The table lists the density and effective hole mass of 12 crystals that contain bismuth, calculated with PBE+D3(BJ) in SIESTA.

| crystal | structure | density (g/cm³) | hole mass (mₑ) |
|---|---|---|---|
| Li3Bi | Fm-3m | 5.4 | 0.205 |
| BiSbTeSe2 | R3m | 6.9 | 0.119 |
| Li2Bi2SO3 | Imm2 | 5.5 | 0.744 |
| Cs2AgBiI4Br2 | I4/mmm | 5.0 | 0.357 |
| AgBiO2 | R-3m | 7.7 | 1.540 |
| Bi2S2ICl | Pmn2_1 | 6.6 | 0.866 |
| BiSbI6 | R3 | 5.6 | 1.234 |
| CaMg2Bi2 | P-3m1 | 5.7 | 0.109 |
| Rb2Mg2BiSb | P4mm | 4.5 | 0.441 |
| Bi2Se2ICl | Pmn2_1 | 7.0 | 0.865 |
| Ag2Bi2SO3 | Imm2 | 8.1 | 0.236 |
| Ba2NaLiBi2 | P-62m | 5.8 | 0.149 |

No clear connection between the effective hole mass and the density can be seen here. Averaged over the 3 crystals that contain oxygen, the density is 7.1 g/cm³. Averaged over the others, it is 5.8 g/cm³.